Each of the 9 crystals with the wurtzite structure in this table comes with its band gap, lattice parameter c and volume per atom, as calculated with rev-vdW-DF2 in Quantum ESPRESSO.

| crystal | band gap (eV) | c (Å) | volume per atom (Å³) |
|---|---|---|---|
| BN | 5.23 | 4.22 | 5.9 |
| BS | 0.00 | 4.59 | 11.8 |
| BP | 1.04 | 5.30 | 11.7 |
| BeS | 3.63 | 5.66 | 14.4 |
| PbO | 1.77 | 5.67 | 21.7 |
| BeSe | 3.26 | 6.01 | 17.2 |
| GaAs | 0.24 | 6.62 | 23.0 |
| HgF | 0.00 | 8.19 | 17.6 |
| YCl | 0.00 | 9.32 | 25.6 |

A larger lattice parameter c mostly comes with a larger volume per atom. BP and BS go against this trend. BP has the larger lattice parameter c (5.30 Å against 4.59 Å), yet its volume per atom is smaller, at 11.7 Å³ against 11.8 Å³. Of all the crystals here, YCl has the largest volume per atom (25.6 Å³) and BN the smallest (5.9 Å³). The 3 crystals that contain boron have a mean volume per atom of 9.8 Å³, compared with 19.9 Å³ for the rest.